### Crystals of space group C2/m: longitudinal speed of sound, bulk modulus, transverse speed of sound and mean nearest-neighbour distance

For 8 crystals of space group C2/m, longitudinal speed of sound, bulk modulus, transverse speed of sound and mean nearest-neighbour distance were computed with the unnamed plane-wave code at the PBEsol level and are collected below.

```
crystal       longitudinal speed of sound (km/s)  bulk modulus (GPa)  transverse speed of sound (km/s)  mean nearest-neighbour distance (Å)
Cs3La2LuS6                                   3.9               42.21                              2.20                               2.9223
SiSn                                         5.0               61.86                              2.88                               2.4729
SrW2O6                                       4.9              109.95                              2.57                               1.9670
Ca3ZrHf2N6                                   7.2              178.19                              4.41                               2.2849
ScZn2Al2InO8                                 7.3              170.53                              3.96                               1.9638
BaW2S6                                       3.7               48.63                              1.86                               2.4048
In2ICl                                       2.5               20.45                              1.28                               3.0088
Na7Ag2P3                                     3.9               17.82                              2.00                               2.5704
```

Across the set, mean nearest-neighbour distance spans 1.9638 Å (ScZn2Al2InO8) to 3.0088 Å (In2ICl). A higher bulk modulus mostly goes with a smaller mean nearest-neighbour distance, though not in every case. This does not hold for Cs3La2LuS6 and Na7Ag2P3: Cs3La2LuS6 has the higher bulk modulus (42.21 GPa against 17.82 GPa), but its mean nearest-neighbour distance is larger (2.9223 Å against 2.5704 Å).